## Calculated minimum direct gap, ionisation energy and electron affinity across films that contain germanium

We computed minimum direct gap, ionisation energy and electron affinity with LDA in GPAW 26.7.0 for 7 films that contain germanium, and the table gives the results. For the structures, we relied on a prior relaxation with PBEsol.

| crystal | crystal structure | film | minimum direct gap (eV) | ionisation energy (eV) | electron affinity (eV) |
|---|---|---|---|---|---|
| Ge3Sn(11-20) | P3m1 | 6.2 Å, H-capped | 1.9 | 4.96 | 3.217 |
| SiGe(110) | zinc blende | 7.8 Å, H-capped | 1.2 | 4.57 | 3.329 |
| GeSn(11-20) | P3m1 | 4.3 Å, H-capped | 1.8 | 4.94 | 3.473 |
| GeTe(11-20) | R3m | 12.5 Å | 0.7 | 4.78 | 4.145 |
| GeS(11-20) | R3m | 9.4 Å | 0.9 | 4.88 | 4.146 |
| ZnGeN2(100) | Pna2_1 | 8.2 Å | 1.3 | 5.91 | 4.717 |
| CdGeP2(11-20) | R3m | 8.0 Å | 0.6 | 5.24 | 4.845 |

The largest minimum direct gap in the table belongs to Ge3Sn(11-20) (1.9 eV), the smallest to CdGeP2(11-20) (0.6 eV). If you compare crystals two at a time, the one with the larger minimum direct gap mostly has the smaller electron affinity. The tendency does not hold for ZnGeN2(100) and GeTe(11-20). The minimum direct gap is 1.3 eV for ZnGeN2(100) and 0.7 eV for GeTe(11-20), while the electron affinity is 4.717 eV and 4.145 eV respectively, so the electron affinity of ZnGeN2(100) is larger.